### Table of gap between filled and empty levels and maximum atomic spin moment for point defects in crystals that contain fluorine

Using the unnamed code at the r2SCAN level, the gap between filled and empty levels and maximum atomic spin moment were obtained for 10 point defects in crystals that contain fluorine. They are listed below. The geometries used here come from relaxations with PBEsol.

```
crystal    crystal structure                                                               defect  gap between filled and empty levels (eV)  max. spin moment of an atom (μB)
MnNiF4                  Cmmm                                           Cu-doped, cell of 24 atoms                                     0.000                             4.112
Rb4FeAgF8               C2/m                           Rb vacancy (site 1 of 2), cell of 27 atoms                                     0.020                             3.960
CoF2                P4_2/mnm  Fe-doped, −1.6% biaxial strain in the (001) plane, cell of 24 atoms                                     0.081                             3.409
Li4Co3OF8                 Cm                           Co vacancy (site 1 of 3), cell of 47 atoms                                     0.106                             2.615
Na2AlNiF7               Imma                                         Al vacancy, cell of 43 atoms                                     0.000                             1.151
CuSnF6                   P-1                                           Pb-doped, cell of 32 atoms                                     0.610                             0.842
MgF2                P4_2/mnm                                     F interstitial, cell of 25 atoms                                     2.111                             0.454
CdPtF6                   R-3                                         Cd vacancy, cell of 31 atoms                                     0.000                             0.240
RbKAlAgF6              F-43m                                          K vacancy, cell of 39 atoms                                     0.000                             0.184
RbKAs2F12                P-1                                           Ge-doped, cell of 32 atoms                                     0.190                             0.154
```

The gap between filled and empty levels does not follow the maximum atomic spin moment in any evident way in these data. The extremes of maximum atomic spin moment are Cu-doped MnNiF4 with 4.112 μB and Ge-doped RbKAs2F12 with 0.154 μB.